# Crystals of space group I-4: volume per atom and shear modulus

Here are the volume per atom and shear modulus for 10 crystals of space group I-4. All values were calculated with PBEsol, using GPAW 26.7.0.

```
crystal	volume per atom (Å³)	shear modulus (GPa)
YV2InO8	11.235	49
Ba2WTeO8	16.632	25
MgZn4S5	19.856	30
GaCuHg2S4	21.805	23
Li2AlInSe4	24.480	15
GaCuHg2Se4	25.096	20
GaCuHg2Te4	30.376	19
Li2AlInTe4	31.006	11
NaLiGa2Te4	31.677	8
InTlTe5	33.200	14
```

There is a general tendency for the volume per atom to fall as the shear modulus rises, though not in every case. This does not hold for MgZn4S5 and Ba2WTeO8. Although MgZn4S5 has a higher shear modulus, 30 GPa against 25 GPa, its volume per atom of 19.856 Å³ is larger than the 16.632 Å³ of Ba2WTeO8.

Keep in mind that these calculations say nothing about whether each crystal can actually be made. Some of them are known only on paper.